# Computed distance to the site's neighbours and substitution energy for arsenic-doped crystals that contain sulfur

Here we look at 13 arsenic-doped crystals that contain sulfur. For each one, the distance to the site's neighbours and substitution energy were computed with PBE+D3(BJ), using GPAW, and the results are collected in the table.

```
crystal    crystal structure                      defect  mean distance to neighbours (Å)  substitution energy (eV)
WMoTe2S2                P3m1  As-doped, cell of 36 atoms                           2.5689                       0.3
Mo2TeSeS2               P3m1  As-doped, cell of 24 atoms                           2.5383                       1.4
W2Mo2Se7S                 Pm  As-doped, cell of 24 atoms                           2.5185                       1.4
Nb2SeS3                 P3m1  As-doped, cell of 24 atoms                           2.6197                       1.5
TaMoSeS3                P3m1  As-doped, cell of 24 atoms                           2.5633                       1.5
Ga4Se3S                 P3m1  As-doped, cell of 32 atoms                           2.4131                       1.6
W2SeS3                  P3m1  As-doped, cell of 24 atoms                           2.5497                       1.6
WSeS                   P-6m2  As-doped, cell of 24 atoms                           2.5422                       1.6
SnSeS                   P3m1  As-doped, cell of 24 atoms                           2.7161                       1.7
NbWTeS3                 P3m1  As-doped, cell of 24 atoms                           2.5657                       1.9
WMoSe2S2               P-6m2  As-doped, cell of 24 atoms                           2.5425                       1.9
W2Se3S                  P3m1  As-doped, cell of 24 atoms                           2.5334                       2.0
ZrSnS4                  P2/m  As-doped, cell of 24 atoms                           2.8435                       2.3
```

The distance to the site's neighbours and the substitution energy do not follow each other in any clear way across these crystals. Group the crystals by whether they contain tellurium. The 3 that do have a mean substitution energy of 1.2 eV, the others one of 1.7 eV. For As-doped WMoTe2S2, the distance to the site's neighbours is 2.5689 Å and the substitution energy is 0.3 eV. For As-doped TaMoSeS3, the distance to the site's neighbours is 2.5633 Å, close to that of As-doped WMoTe2S2, but the substitution energy is 1.5 eV.